We begin with a table of 16 crystals that contain rhenium and their formation energy, mean nearest-neighbour distance and density. The values come from calculations with PBE, carried out in the unnamed code. We should keep in mind that the mean atomic mass is taken from the formula. It is not a calculated result.

```
crystal,structure,formation energy (eV/atom),mean nearest-neighbour distance (Å),mean atomic mass (u),density (g/cm³)
Rb2ReF6,P-3m1,-2.5004,2.22,52,4.844
Ba2NaReO6,Fm-3m,-2.3188,2.15,58,6.550
NaReO4,I4_1/a,-1.8632,1.88,46,5.043
ReMoO6,P4/nmm,-1.7960,1.83,47,5.693
ReMoO6,P6/mmm,-1.7493,1.89,47,5.240
ReMoTe2S2,Imm2,-0.4822,2.50,100,7.428
ReB2,P6_3/mmc,-0.4323,1.96,69,12.549
ReSnS4,Imma,-0.3133,2.42,72,5.187
TiRe2Mo,Heusler,-0.2839,2.71,129,14.054
Re3B,Cmcm,-0.2045,2.23,142,18.881
Mn5Pt2Re,P4/mmm,-0.1563,2.63,106,13.479
ScTaNb2Re2,Imm2,-0.1445,2.80,131,11.972
CoRe2Si,F-43m,0.0790,2.59,115,14.232
FeReAs,P-62m,0.1538,2.33,106,13.303
NiRe2Sn,Ama2,0.2946,2.59,137,14.798
AgRe,CsCl type,1.2230,2.74,147,15.392
```

If we compare the mean atomic mass with the density, we see a general tendency for a higher mean atomic mass to come with a higher density. We should not read too much into this tendency. For ScTaNb2Re2 the mean atomic mass is 131 u and for Mn5Pt2Re it is 106 u, so ScTaNb2Re2 has the higher mean atomic mass. Its density, however, is lower, at 11.972 g/cm³ against 13.479 g/cm³. Density is the mean atomic mass divided by the volume per atom. The atoms of ScTaNb2Re2 are heavier than those of Mn5Pt2Re, but they also take up more room, 18.13 Å³ against 13.11 Å³, and this is why ScTaNb2Re2 ends up less dense. The mean density is 5.631 g/cm³ for the 4 crystals that contain oxygen, and 12.177 g/cm³ for those that do not.

PBE usually gives volumes slightly larger than measured, and so densities slightly too low.